The table lists the substitution energy and change in volume per atom of 15 point defects in crystals that contain aluminium, calculated with PBE in Quantum ESPRESSO 7.5.

```
crystal     crystal structure                      defect  substitution energy (eV)  change in volume (%)
Sc3AlN4                 Pm-3m  Si-doped, cell of 32 atoms                     7.931                 4.700
AlN               zinc blende  Cd-doped, cell of 54 atoms                     5.917                 1.700
AlF3                ReO3 type  Mg-doped, cell of 32 atoms                     4.199                 2.989
MgAl3B8                P6/mmm  Pb-doped, cell of 48 atoms                     4.011                 3.823
GaAl3N4                Pmc2_1  In-doped, cell of 32 atoms                     3.602                 2.788
YScAlN3                  P3m1   C-doped, cell of 24 atoms                     3.458                 1.114
AlRh                CsCl type  Ga-doped, cell of 32 atoms                     3.000                 1.082
Al3GaSb2P2              P-4m2  Sn-doped, cell of 32 atoms                     2.056                 2.338
NaLiAl2O4                  Pc  Mg-doped, cell of 32 atoms                     1.645                 1.581
AlCuRu           half-Heusler  Zn-doped, cell of 24 atoms                     0.941                 0.025
Al4GaP5                   R3m  In-doped, cell of 30 atoms                     0.902                 1.545
Al5CuWMo               P4/mmm  Hf-doped, cell of 32 atoms                     0.309                 1.741
AlInP2                    R3m  Mg-doped, cell of 28 atoms                     0.161                −0.722
AlP               zinc blende   N-doped, cell of 32 atoms                    −0.156                −4.056
Al4W                     I4/m  Mo-doped, cell of 25 atoms                    −0.531                −0.033
```

Si-doped Sc3AlN4 has the largest change in volume per atom, at 4.700 %. N-doped AlP has the smallest, at −4.056 %. The substitution energy and the change in volume per atom tend to rise together: where the substitution energy is higher, the change in volume per atom is usually larger. Compare Ga-doped AlRh and Hf-doped Al5CuWMo: the substitution energy of Ga-doped AlRh is higher (3.000 eV against 0.309 eV), while its change in volume per atom of 1.082 % is smaller than the 1.741 % of Hf-doped Al5CuWMo. Only neutral defects are considered. Their energies assume atoms are exchanged with the pure elements.